**Band gaps in crystals that contain iodine from calculations**

I calculated the band gaps of 9 crystals that contain iodine with PBE. The program used was FLEUR MaX-R8.1. The results are collected in the table. The structures used here come from an earlier relaxation with r2SCAN. The mean atomic mass column was not calculated. It comes from the formula of each crystal.

```json
[
  {"crystal": "LiI", "structure": "rock salt", "mean atomic mass (u)": 66.9, "band gap (eV)": 4.29},
  {"crystal": "LiI", "structure": "Cmcm", "mean atomic mass (u)": 66.9, "band gap (eV)": 4.01},
  {"crystal": "SrTlI3", "structure": "Cmcm", "mean atomic mass (u)": 134.5, "band gap (eV)": 3.35},
  {"crystal": "TlPbI3", "structure": "Cmcm", "mean atomic mass (u)": 158.5, "band gap (eV)": 2.13},
  {"crystal": "TlI", "structure": "Cmcm", "mean atomic mass (u)": 165.6, "band gap (eV)": 2.10},
  {"crystal": "InI", "structure": "Cmcm", "mean atomic mass (u)": 120.9, "band gap (eV)": 1.25},
  {"crystal": "K3IO", "structure": "Pm-3m", "mean atomic mass (u)": 52.0, "band gap (eV)": 1.12},
  {"crystal": "LiAgBi2I8", "structure": "C2/m", "mean atomic mass (u)": 129.0, "band gap (eV)": 0.94},
  {"crystal": "LaI2", "structure": "fluorite", "mean atomic mass (u)": 130.9, "band gap (eV)": 0.00}
]
```

- Among these crystals, the band gap is largest for LiI (rock salt), with 4.29 eV. It is smallest for LaI2, with 0.00 eV.
- In this table, the mean atomic mass and the band gap are not clearly related.
- The 3 crystals that contain lithium have a mean band gap of 3.08 eV. The other crystals have a mean band gap of 1.66 eV.